Survey of density of states near the Fermi level, volume per atom, formation energy and density in crystals that contain copper

For this screening we calculated the density of states near the Fermi level, volume per atom, formation energy and density of 6 crystals that contain copper using r2SCAN as implemented in VASP, and the results are collected in the table.

| crystal | DOS within 0.2 eV of the Fermi level (states/eV per atom) | volume per atom (Å³) | formation energy (eV/atom) | density (g/cm³) |
|---|---|---|---|---|
| ZnCuN (half-Heusler) | 0.121 | 10.907 | 0.43 | 7.3 |
| Cu2GeO4 (I-42m) | 0.394 | 11.614 | −1.07 | 5.4 |
| Al3NiCu2 (Fmm2) | 0.400 | 13.368 | −0.14 | 5.5 |
| NiCuPdSn (Pmmm) | 0.409 | 14.225 | −0.20 | 10.1 |
| InCuSn2O6 (R3) | 0.739 | 12.424 | −1.58 | 6.8 |
| Ti3Ta2Cu5 (P3m1) | 0.931 | 14.884 | 0.19 | 9.2 |

The volume per atom spans from 10.907 Å³ for ZnCuN up to 14.884 Å³ for Ti3Ta2Cu5. The density of states near the Fermi level and the volume per atom follow each other fairly well. A higher density of states near the Fermi level usually means a larger volume per atom. An exception to this trend shows up with InCuSn2O6 and Al3NiCu2. Although InCuSn2O6 has the higher density of states near the Fermi level of the two (0.739 states/eV per atom against 0.400 states/eV per atom), its volume per atom is smaller, at 12.424 Å³ against 13.368 Å³.